## How crystals that contain aluminium compare in effective electron mass, effective hole mass and band gap

What follows are the calculated effective electron mass, effective hole mass and band gap of 8 crystals that contain aluminium. The method was r2SCAN+rVV10, and the program was the unnamed code. Before these calculations, the structures had already been relaxed with PBEsol. The mean atomic mass is not a computed result. It follows directly from each formula.

| crystal | structure | electron mass (mₑ) | mean atomic mass (u) | hole mass (mₑ) | band gap (eV) |
|---|---|---|---|---|---|
| AlIn6As7 | I-4m2 | 0.03 | 88.60 | 0.1 | 0.392 |
| AlIn4As2P3 | R3m | 0.07 | 72.90 | 0.2 | 0.867 |
| BaHfAl2O6 | P4/mmm | 0.57 | 46.58 | 2.1 | 2.536 |
| La2ScAlO6 | P4/mmm | 0.59 | 44.58 | 0.8 | 3.395 |
| Al2GaInBP5 | R3m | 0.21 | 40.42 | 0.3 | 0.364 |
| TaNbAl2O8 | Cm | 1.53 | 37.98 | 2.8 | 4.139 |
| Sc4Al2GaInN8 | P2/m | 0.32 | 33.15 | 0.3 | 1.264 |
| Al2GaB2P5 | R3m | 0.37 | 30.02 | 0.3 | 0.938 |

Crystals with a larger effective hole mass tend to have a larger effective electron mass as well. BaHfAl2O6 and La2ScAlO6 go against this tendency. BaHfAl2O6 has the larger effective hole mass, 2.1 mₑ against 0.8 mₑ. Yet its effective electron mass is smaller, 0.57 mₑ against 0.59 mₑ.